**Calculated volume per atom, density of states near the Fermi level, density and lattice parameter b of crystals of space group Pm that contain silicon**

For 12 crystals of space group Pm that contain silicon, the volume per atom, density of states near the Fermi level, density and lattice parameter b were calculated with PBE using VASP, and the results are collected in the table below. Some of the crystals considered here exist only on paper, and calculations of this kind cannot reveal which of them can be made.

```
crystal	volume per atom (Å³)	DOS within 0.2 eV of the Fermi level (states/eV per atom)	density (g/cm³)	b (Å)
Ti2CoNiPd2Si2	13.77	0.71	7.27	4.09
HfTiCo3Si3Ge	13.62	0.70	7.58	3.90
Ti3NiSi4	14.23	0.56	4.59	3.83
HfTi2WSi4	15.26	0.54	7.76	3.71
LaZr3Si4	19.65	0.46	5.54	3.83
Pt5IrSiGe2	15.58	0.44	15.88	3.73
Pd4Ir2SiGe2	15.33	0.42	11.83	3.81
CoIr3Si4	13.73	0.38	11.31	3.16
Zr2NiPtSi4	15.27	0.29	7.46	3.98
PdIr3Si2Ge2	15.41	0.28	11.91	3.51
Ni3IrSi3Ge	13.24	0.28	8.23	3.38
PdPt3Si3Ge	15.67	0.27	11.24	3.64
```

In most cases, a larger lattice parameter b is accompanied by a higher density of states near the Fermi level. Zr2NiPtSi4 departs from this tendency: its lattice parameter b is larger than that of HfTi2WSi4 (3.98 Å against 3.71 Å), yet its density of states near the Fermi level is lower (0.29 states/eV per atom against 0.54 states/eV per atom). A further exception is found for PdPt3Si3Ge and CoIr3Si4. Although PdPt3Si3Ge has the larger lattice parameter b (3.64 Å against 3.16 Å), its density of states near the Fermi level of 0.27 states/eV per atom is lower than that of CoIr3Si4, which is 0.38 states/eV per atom.